Calculated density and volume per atom for crystals of space group R3m

For 11 crystals of space group R3m I calculated the density and volume per atom with SevenNet-0 in SevenNet. The results are in the table that follows. Mean atomic masses are taken from the formulas, not from the calculations.

| crystal | density (g/cm³) | mean atomic mass (u) | volume per atom (Å³) |
|---|---|---|---|
| ZnAlGaO4 | 5.062 | 32 | 10.59 |
| MgCd3SiSnO8 | 5.927 | 45 | 12.73 |
| AlGa4As4N | 4.811 | 62 | 21.38 |
| In2Pd | 8.802 | 112 | 21.13 |
| RbClO3 | 2.874 | 34 | 19.52 |
| In7Ag4Sb | 7.299 | 113 | 25.73 |
| Si3Ge4Sn | 4.351 | 62 | 23.54 |
| Ti4CrFe2Ni | 6.471 | 52 | 13.27 |
| ZnGeAs2 | 5.033 | 72 | 23.74 |
| YSc3AlN5 | 4.618 | 32 | 11.54 |
| GaIn4Sb2P3 | 4.949 | 87 | 29.04 |

The volume per atom ranges from 10.59 Å³ for ZnAlGaO4 to 29.04 Å³ for GaIn4Sb2P3. In general, a larger volume per atom goes with a higher mean atomic mass in this set, with some exceptions.

An example against the trend: Si3Ge4Sn has a larger volume per atom than In2Pd, 23.54 Å³ compared with 21.13 Å³, and still a lower mean atomic mass, 62 u compared with 112 u. Crystals that contain indium (3 of them) average 25.30 Å³ in volume per atom, while the remaining ones average 17.04 Å³. The volume per atom of AlGa4As4N, 21.38 Å³, is close to that of In2Pd, 21.13 Å³. Their mean atomic masses are not close: 62 u for AlGa4As4N and 112 u for In2Pd.